**Crystals that contain selenium: density of states near the Fermi level, mean nearest-neighbour distance and formation energy**

Calculated values (PBE+D3(BJ), the unnamed code) of the density of states near the Fermi level, mean nearest-neighbour distance and formation energy for 7 crystals that contain selenium follow.

\begin{tabular}{lrrrr}
\hline
crystal & structure & DOS within 0.2 eV of the Fermi level (states/eV per atom) & mean nearest-neighbour distance (Å) & formation energy (eV/atom) \\
\hline
HfTaSeS3 & P3m1 & 0.37 & 2.523 & -1.32 \\
NbMoSeS3 & P3m1 & 0.46 & 2.455 & -0.98 \\
TaSeS & P2\_1/m & 0.47 & 2.504 & -0.97 \\
ScVTe2Se2 & P-6m2 & 0.64 & 2.688 & -0.69 \\
ReWSe2S2 & P3m1 & 0.48 & 2.441 & -0.50 \\
ReMoSe4 & Cm & 0.41 & 2.511 & -0.41 \\
RuSe2 & P6\_3/mmc & 0.97 & 2.490 & -0.12 \\
\hline
\end{tabular}

No clear link between density of states near the Fermi level and mean nearest-neighbour distance appears here. Mean nearest-neighbour distance ranges from 2.441 Å for ReWSe2S2 to 2.688 Å for ScVTe2Se2.